I ran PET-MAD-S 1.6+D3(BJ) calculations in UPET 0.3.1 for 9 crystals of space group C2/m. The table gives their density, minimum optical phonon frequency and maximum zone-centre phonon frequency without LO shift.

```
crystal,density (g/cm³),min. optical phonon at Γ (cm⁻¹),"max. phonon at Γ, no LO shift (cm⁻¹)"
Sc4InN5,5.30,145,607.6
Sc4AlN5,4.35,219,678.0
SbBr3,4.50,-41,195.5
SnSeS,5.16,66,317.0
Bi4Sb2Te9,7.18,34,162.2
Sc4GaN5,4.91,118,641.6
YSc4N5,4.76,179,626.8
CdHgI4,6.30,32,129.7
HfSeS,6.71,56,308.5
```

- For maximum zone-centre phonon frequency without LO shift, Sc4AlN5 is at the top with 678.0 cm⁻¹. CdHgI4 is at the bottom with 129.7 cm⁻¹.
- Crystals with a higher minimum optical phonon frequency mostly have a higher maximum zone-centre phonon frequency without LO shift as well. It is a tendency, not a strict rule.
- Sc4InN5 and Sc4GaN5 go against this. Sc4InN5 has the higher minimum optical phonon frequency, 145 cm⁻¹ against 118 cm⁻¹. Yet its maximum zone-centre phonon frequency without LO shift is lower, 607.6 cm⁻¹ against 641.6 cm⁻¹.
- The mean maximum zone-centre phonon frequency without LO shift is 638.5 cm⁻¹ for the 4 crystals that contain scandium. It is 222.6 cm⁻¹ for all others.
- In the series Sc4AlN5 678.0 cm⁻¹, Sc4GaN5 641.6 cm⁻¹, Sc4InN5 607.6 cm⁻¹, one element moves down its group. Each step lowers the maximum zone-centre phonon frequency without LO shift.

Please read the negative entries in the phonon table as imaginary frequencies. Each of them shows that the structure is not stable in this form.